For 8 crystals that contain oxygen, the minimum direct gaps were calculated with PBEsol using GPAW, and the results are collected in the table below. Each structure had already been relaxed with PBE, and these calculations were performed on the resulting geometries. The column for mean atomic mass follows from each formula alone and is independent of the calculations.

```
crystal,mean atomic mass (u),minimum direct gap (eV)
ZrHfO4 (I-4m2),56,4.16
LaYSc2O6 (R32),41,3.89
Y2AlGaO6 (R3),37,3.45
GaHO2 (Pnma),26,3.25
ZrHfGeSnO6 (R3m),56,3.10
ZnAl4CdO8 (F-43m),30,3.00
HfSnPb2O6 (R3m),81,2.88
LiNbO2 (P6_3/mmc),33,1.58
```

In this table the mean atomic mass and the minimum direct gap vary without any obvious connection to one another.